### Crystals of space group P3m1 that contain nitrogen compared by c-axis product of resistivity and mean free path, longitudinal speed of sound and transverse speed of sound

The c-axis product of resistivity and mean free path, longitudinal speed of sound and transverse speed of sound of 17 crystals of space group P3m1 that contain nitrogen were calculated with PBEsol in VASP and are gathered in the table that follows.

```
crystal   c-axis product of resistivity and mean free path (×10⁻¹⁶ Ω m²)  longitudinal speed of sound (km/s)  transverse speed of sound (km/s)
V2WCN2                                                             62.94                                 8.5                               5.2
TiMoN                                                              10.61                                 7.6                               4.3
AlWN2                                                               7.72                                 6.6                               3.4
ZrHf2C2N                                                           22.01                                 6.8                               4.2
TaMo2CN2                                                           17.22                                 7.7                               4.4
TaVN                                                                9.37                                 6.3                               3.5
NbMoN                                                               6.52                                 6.7                               3.5
HfMoN                                                              14.38                                 5.9                               3.3
Ta3MoN2                                                             9.95                                 5.6                               2.8
TiWN                                                                9.45                                 6.4                               3.6
Hf2TaC2N                                                           14.71                                 6.3                               3.8
TiCrN                                                              13.62                                 8.3                               4.8
TaWN                                                                5.49                                 5.3                               2.5
ZrMoN                                                              14.64                                 6.8                               3.8
TiTa3N2                                                             9.01                                 5.7                               3.1
NbW2CN2                                                            15.57                                 7.1                               4.1
Ta3VN2                                                             10.98                                 5.7                               3.1
```

There is a broad tendency for the transverse speed of sound to follow the c-axis product of resistivity and mean free path, so that a larger c-axis product of resistivity and mean free path mostly comes with a higher transverse speed of sound. Compare Ta3MoN2 with NbMoN. The former has the larger c-axis product of resistivity and mean free path, 9.95 ×10⁻¹⁶ Ω m² against 6.52 ×10⁻¹⁶ Ω m², but its transverse speed of sound is lower, 2.8 km/s against 3.5 km/s. No crystal here exceeds V2WCN2 in c-axis product of resistivity and mean free path, and none falls below TaWN, whose value of 5.49 ×10⁻¹⁶ Ω m² compares with 62.94 ×10⁻¹⁶ Ω m² for V2WCN2. A mean c-axis product of resistivity and mean free path of 26.49 ×10⁻¹⁶ Ω m² is found for the 5 crystals that contain carbon, compared with 10.14 ×10⁻¹⁶ Ω m² for all other entries.